Calculations with PBE, run in GPAW, supplied the minimum direct gaps of the 8 crystals that contain zinc collected in the table below. All values refer to crystal structures that were relaxed beforehand with PBEsol. The mean atomic mass shown alongside follows from the formula alone and is not a calculated result.

<table>
<tr><th>crystal</th><th>structure</th><th>minimum direct gap (eV)</th><th>mean atomic mass (u)</th></tr>
<tr><td>ZnCu2SiTe4</td><td>I-42m</td><td>0.3</td><td>91</td></tr>
<tr><td>MgZn2Te3</td><td>Imm2</td><td>1.6</td><td>90</td></tr>
<tr><td>Zn3CdSe4</td><td>Pm</td><td>1.1</td><td>78</td></tr>
<tr><td>Zn3TeSeS</td><td>Imm2</td><td>1.2</td><td>72</td></tr>
<tr><td>CdZnS2</td><td>P-6m2</td><td>0.9</td><td>60</td></tr>
<tr><td>ZnBeSe2</td><td>R3m</td><td>2.4</td><td>58</td></tr>
<tr><td>ZnBeO2</td><td>I-42d</td><td>2.8</td><td>27</td></tr>
<tr><td>Mg5ZnO6</td><td>Cmmm</td><td>3.9</td><td>24</td></tr>
</table>

In most cases, the crystals with the higher mean atomic mass turn out to be the ones with the smaller minimum direct gap. The comparison between MgZn2Te3 and CdZnS2 breaks the pattern. The mean atomic mass is 90 u for MgZn2Te3 and 60 u for CdZnS2, but the minimum direct gap of MgZn2Te3, 1.6 eV, is larger than the 0.9 eV found for CdZnS2.